Minimum direct gap, effective hole mass, effective electron mass and volume per atom of crystals that contain arsenic

The minimum direct gap, effective hole mass, effective electron mass and volume per atom shown here were obtained from r2SCAN+D3(BJ) calculations in VASP for 6 crystals that contain arsenic.

| crystal | minimum direct gap (eV) | hole mass (mₑ) | electron mass (mₑ) | volume per atom (Å³) |
|---|---|---|---|---|
| AsPTe3 (C2/m) | 0.631 | 0.131 | 0.13 | 27.91 |
| As2Te3 (C2/m) | 0.647 | 0.149 | 0.14 | 29.00 |
| AlGa4As4N (I-4m2) | 0.652 | 0.156 | 0.08 | 19.82 |
| AlGa4SbAs4 (I-4m2) | 0.890 | 0.143 | 0.07 | 23.63 |
| InBAsN (Amm2) | 1.284 | 0.252 | 0.26 | 19.32 |
| AsPO4 (Pnma) | 5.494 | 3.458 | 1.18 | 12.39 |

When the crystals were compared, those with a larger minimum direct gap mostly had a smaller volume per atom. An exception to this was As2Te3: its minimum direct gap (0.647 eV) was larger than that of AsPTe3 (0.631 eV), but its volume per atom (29.00 Å³) was larger than that of AsPTe3 (27.91 Å³). As2Te3 had the largest volume per atom of all the crystals, 29.00 Å³, whereas the volume per atom of AsPO4 was the smallest, 12.39 Å³. With a minimum direct gap of 0.647 eV, As2Te3 was almost level with AlGa4As4N, which had 0.652 eV. The volume per atom of the two, however, was 29.00 Å³ and 19.82 Å³, a clear difference.